The table below lists the calculated band gap and lattice parameter a of 15 crystals of space group P3m1. All values were obtained with PBE+D3 in SIESTA 5.4.2.

\begin{tabular}{lrr}
\hline
crystal & band gap (eV) & a (Å) \\
\hline
MgZnCdO3 & 0.573 & 3.351 \\
GaInN2 & 0.247 & 3.399 \\
SnNCl & 0.610 & 3.447 \\
Al4Se3S & 1.196 & 3.726 \\
SnSeS & 0.585 & 3.809 \\
AlGa2InP4 & 0.875 & 3.953 \\
In4TeSeS2 & 0.191 & 4.094 \\
AlIn2P3 & 1.181 & 4.098 \\
AlGa2InAs4 & 0.000 & 4.117 \\
CuI & 1.794 & 4.146 \\
Zn2TeSe & 0.557 & 4.205 \\
Ga2InSb2P & 0.000 & 4.330 \\
AlGa2InSb4 & 0.000 & 4.442 \\
ZnPbTe2 & 0.534 & 4.448 \\
ZnCdTe2 & 0.813 & 4.480 \\
\hline
\end{tabular}

The lattice parameter a does not follow the band gap in any evident way for this set of crystals. The 5 crystals that contain gallium have a mean band gap of 0.224 eV, the others one of 0.803 eV. Band gaps calculated with PBE+D3 are usually smaller than measured ones. Not every crystal considered here is necessarily one that can be made. The calculations do not decide this, and some of the structures exist only on paper.